### Results for films that contain hafnium: ionisation energy, electron affinity and minimum direct gap

Listed below are the ionisation energy, electron affinity and minimum direct gap of 17 films that contain hafnium, as calculated with PBE in CP2K 2026.2. The atomic positions and cell shapes were relaxed with PBEsol first.

| crystal | crystal structure | film | ionisation energy (eV) | electron affinity (eV) | minimum direct gap (eV) |
|---|---|---|---|---|---|
| HfNiSi(110) | half-Heusler | 4.0 Å | 3.94 | 3.7 | 0.225 |
| Hf2NiPtGe2(11-20) | R3m | 4.2 Å | 3.96 | 3.7 | 0.301 |
| HfC(110) | zinc blende | 3.5 Å | 3.75 | 3.1 | 0.693 |
| ZrHfSe4(100) | I-4m2 | 7.9 Å | 5.51 | 5.1 | 0.737 |
| HfSe2(001) | P2_1/c | 16.2 Å | 5.33 | 4.4 | 1.027 |
| ZrHfS4(010) | P2_1/m | 7.5 Å | 5.59 | 4.4 | 1.314 |
| Hf2SO3(001) | – | 10 Å, S at the surface | 7.15 | 4.4 | 2.830 |
| HfSnO4(010) | P2_1/m | 6.9 Å | 6.96 | 4.1 | 2.905 |
| HfCdAs2O8(100) | I-4m2 | 6.9 Å | 7.54 | 4.8 | 2.975 |
| ZrHfO4(010) | P2_1/m | 5.2 Å | 5.47 | 2.4 | 3.135 |
| Hf3SnO8(001) | Immm | 6.8 Å | 7.69 | 4.5 | 3.166 |
| Li2HfO3(010) | C2/c | 8.9 Å | 5.60 | 2.3 | 3.309 |
| HfTiO4(001) | C2/m | 7.2 Å | 7.13 | 4.1 | 3.417 |
| BaSrHf2O6(100) | I-42m | 11.6 Å | 5.93 | 2.2 | 3.828 |
| HfGeO4(001) | I4_1/a | 10.5 Å | 7.61 | 4.0 | 3.828 |
| SrHfO3(100) | I4/mcm | 11.4 Å | 6.07 | 2.1 | 3.959 |
| CaHfO2F2(11-20) | R3m | 5.5 Å | 7.14 | 2.5 | 4.590 |

- Hf3SnO8(001) has the highest ionisation energy of all entries (7.69 eV), while HfC(110) has the lowest (3.75 eV).
- On the whole, a higher ionisation energy tends to come with a larger minimum direct gap.
- This does not hold for HfCdAs2O8(100) and BaSrHf2O6(100). The ionisation energy of HfCdAs2O8(100) is higher (7.54 eV against 5.93 eV), but its minimum direct gap of 2.975 eV is smaller than the 3.828 eV of BaSrHf2O6(100).
- The mean ionisation energy is 6.75 eV for the 11 crystals that contain oxygen and 4.68 eV for all others.